# Crystals that contain selenium: calculated effective electron mass, effective hole mass and minimum direct gap

This table contains 12 crystals that contain selenium. Their effective electron mass, effective hole mass and minimum direct gap were computed in CP2K with LDA. Prior to these calculations, all structures were relaxed with r2SCAN. The values of mean atomic mass were obtained from the formula, not from the calculations.

```
crystal       structure  electron mass (mₑ)  hole mass (mₑ)  mean atomic mass (u)  minimum direct gap (eV)
Zn5Te2Se3           R3m                 0.1            0.16                 81.90                      0.4
Zn2Cd4Se5S         P3m1                 0.1            0.16                 83.94                      0.4
Cd2SeS       I2_12_12_1                 0.1            0.15                 83.96                      0.5
Cd5Se2S3             Cm                 0.1            0.17                 81.62                      0.5
Zr3TiSe8           Pmm2                 5.1            0.25                 79.44                      0.6
Cd5SeS4            Imm2                 0.1            0.21                 76.93                      0.6
Zn5Te2Se2S         Imm2                 0.1            0.19                 77.21                      0.9
MgZn3CdSe5         Imm2                 0.1            0.25                 72.77                      1.0
Zn3PbTe2Se2          Pm                 0.3            0.48                102.06                      1.0
Zn5Se2S3             Cm                 0.1            0.28                 58.10                      1.4
Zn5SeS4            Imm2                 0.1            0.33                 53.41                      1.6
K2Na2H4SeS3          Cm                 0.3            0.80                 25.28                      2.5
```

The 5 crystals that contain cadmium have a mean minimum direct gap of 0.6 eV. For the others, the mean is 1.2 eV. A tendency is seen for the effective hole mass to rise with the minimum direct gap: a larger minimum direct gap mostly goes with a larger effective hole mass. One exception is given by Cd2SeS, whose minimum direct gap (0.5 eV) is larger than that of Zn5Te2Se3 (0.4 eV) while its effective hole mass (0.15 mₑ) is smaller than that of Zn5Te2Se3 (0.16 mₑ). It is not shown by calculations of this kind whether all of these crystals can be made, and some of them exist only on paper.